### A comparison of work function and density of states near the Fermi level in films with (110) faces

Calculations with LDA in VASP provided the work function and density of states near the Fermi level of 8 films with (110) faces, which are presented in the following table. All structures were first relaxed using PBE, and the present calculations were performed on these relaxed structures.

```
crystal,crystal structure,film,work function (eV),DOS within 0.2 eV of the Fermi level (states/eV per atom)
W(110),bcc,9.0 Å,5.1,0.776
IrRu(110),P4/mmm,7.7 Å,5.6,1.291
Pd(110),fcc,5.6 Å,5.4,2.553
InSe(110),rock salt,10.5 Å,4.6,0.411
TiMoSi2Ge2(110),F222,4.2 Å,4.9,0.552
ZrOs(110),CsCl type,13.9 Å,4.5,0.619
NiCuAgSn(110),F-43m,4.4 Å,4.5,0.632
TiCo2Hg(110),Heusler,4.3 Å,4.7,1.120
```

A positive relation between work function and density of states near the Fermi level is apparent. Crystals whose work function is larger generally have a higher density of states near the Fermi level, though not in every case. TiMoSi2Ge2(110) and NiCuAgSn(110) go against this tendency. TiMoSi2Ge2(110) has the larger work function of the two (4.9 eV against 4.5 eV). Yet its density of states near the Fermi level is lower: 0.552 states/eV per atom against 0.632 states/eV per atom.